# Calculated ionisation energy, minimum direct gap, electron affinity and surface energy of films with (11-20) faces

Below, 12 films with (11-20) faces are listed together with their ionisation energy, minimum direct gap, electron affinity and surface energy. All values were computed in Quantum ESPRESSO 7.5 with PBEsol.

```
crystal             crystal structure   film  ionisation energy (eV)  minimum direct gap (eV)  electron affinity (eV)  surface energy (J/m²)
NaAlO2(11-20)                    R-3m  5.7 Å                    5.66                    3.663                    1.99                    1.4
Zn2SeS(11-20)                    P3m1  5.8 Å                    6.07                    2.543                    3.52                    0.4
Mg3Te2S(11-20)                   P3m1  6.5 Å                    5.65                    2.343                    3.32                    0.4
GaAlN2(11-20)                     R3m  9.4 Å                    5.75                    2.163                    3.69                    2.2
CdHgTeS(11-20)                   P3m1  4.4 Å                    5.57                    1.804                    3.76                    0.1
MgCd2O3(11-20)                   P3m1  3.4 Å                    5.68                    1.785                    3.92                    0.8
Mg3Hg2SeS4(11-20)                 R3m  6.2 Å                    5.65                    1.689                    3.96                    0.4
Al2Ga3SbAs4(11-20)                R3m  4.1 Å                    5.31                    1.673                    3.75                    0.5
CdPb3S4(11-20)                   R-3m  8.2 Å                    4.85                    1.520                    3.39                    0.3
Al2GaAs2P(11-20)                 P3m1  7.9 Å                    5.36                    1.352                    4.31                    0.8
YHSe(11-20)                     P-6m2  5.7 Å                    4.35                    1.157                    3.19                    1.3
MgZnCd2O4(11-20)                 P3m1  6.8 Å                    5.65                    0.961                    4.69                    0.8
```

A larger minimum direct gap is, for most entries, accompanied by a higher ionisation energy. One exception concerns Al2Ga3SbAs4(11-20) and MgZnCd2O4(11-20). The minimum direct gap is larger for Al2Ga3SbAs4(11-20) (1.673 eV) than for MgZnCd2O4(11-20) (0.961 eV), whereas the ionisation energy is lower for Al2Ga3SbAs4(11-20) (5.31 eV) than for MgZnCd2O4(11-20) (5.65 eV). Likewise, Mg3Te2S(11-20) combines a larger minimum direct gap than MgCd2O3(11-20) (2.343 eV versus 1.785 eV) with a lower ionisation energy (5.65 eV versus 5.68 eV). Among these crystals, Zn2SeS(11-20) has the highest ionisation energy (6.07 eV) and YHSe(11-20) the lowest ionisation energy (4.35 eV).